Band gap and energy above the bulk of sheets that contain silicon, calculated values

The following table gives the band gap and energy above the bulk for 7 sheets that contain silicon. These values come from r2SCAN+rVV10 calculations carried out in VASP.

| crystal | form | band gap (eV) | energy above the bulk (J/m²) |
|---|---|---|---|
| SiC | 2 layers | 2.35 | 0.44 |
| ZrSiTe | single layer | 0.00 | 0.43 |
| Si4Ge2SnC3 | single layer | 0.00 | 0.34 |
| Si2Te | 2 layers | 0.00 | 0.33 |
| SiSeS | 2 layers | 0.79 | 0.30 |
| SiTe2 | single layer | 1.66 | 0.25 |
| SiH | 4 layers | 2.28 | 0.18 |

No systematic trend connects the energy above the bulk with the band gap in the table.